Lattice parameter a and formation energy across crystals of space group P3m1 that contain lead, computed values

The values in the table are computed ones: the lattice parameter a and formation energy of 11 crystals of space group P3m1 that contain lead, from PBE+D3 runs in CP2K.

| crystal | a (Å) | formation energy (eV/atom) |
|---|---|---|
| GePbCS | 3.4156 | 0.4645 |
| SiPb3 | 4.6605 | 0.4189 |
| Ge2SnPb | 4.4450 | 0.1729 |
| SiPbP2 | 3.7547 | 0.0437 |
| ZnPbAsP | 4.1237 | -0.0033 |
| Ag2PbAsI | 4.4742 | -0.1587 |
| HgPbTe2 | 4.6174 | -0.2131 |
| Al2GePbI2 | 4.0899 | -0.2441 |
| ZnPbTe2 | 4.3824 | -0.3718 |
| CdPbTe2 | 4.6087 | -0.3768 |
| Zn5PbS6 | 3.8514 | -0.8009 |

Taken side by side, the lattice parameter a and the formation energy of these crystals scatter without a clear pattern. If we split the table into the 3 crystals that contain tellurium and the rest, the mean lattice parameter a comes out at 4.5362 Å and 4.1019 Å respectively.